The electronic permittivity, effective electron mass and longitudinal speed of sound of 8 crystals that contain sodium were computed with PBEsol. VASP was used for all runs, and the table shows the results.

| crystal | structure | electronic relative permittivity | electron mass (mₑ) | longitudinal speed of sound (km/s) |
|---|---|---|---|---|
| Na3CaYSe4 | P-43m | 4.385 | 0.37 | 3.9 |
| Cs2NaYF6 | Fm-3m | 2.339 | 0.45 | 3.8 |
| NaPF6 | R-3 | 1.781 | 0.67 | 2.9 |
| CsNaF2 | P4/mmm | 2.199 | 0.51 | 3.6 |
| KNaSe | P4/nmm | 3.666 | 0.27 | 3.8 |
| Na4BrCl3 | Pm-3m | 2.659 | 0.37 | 4.2 |
| Na5LiS3 | Imm2 | 3.601 | 0.29 | 5.2 |
| Na4SeSO8 | F222 | 2.395 | 0.68 | 4.9 |

- At the top of the range in effective electron mass is Na4SeSO8, with 0.68 mₑ. At the bottom is KNaSe, with 0.27 mₑ.
- As a tendency, the effective electron mass is smaller in crystals whose electronic permittivity is higher.
- Na4SeSO8 and CsNaF2 break the tendency. With 2.395, Na4SeSO8 has a higher electronic permittivity than CsNaF2, which has 2.199. Yet the effective electron mass of Na4SeSO8, 0.68 mₑ, is larger than that of CsNaF2, 0.51 mₑ.

The calculations give no answer on whether all these crystals can be made. Some of them are only hypothetical.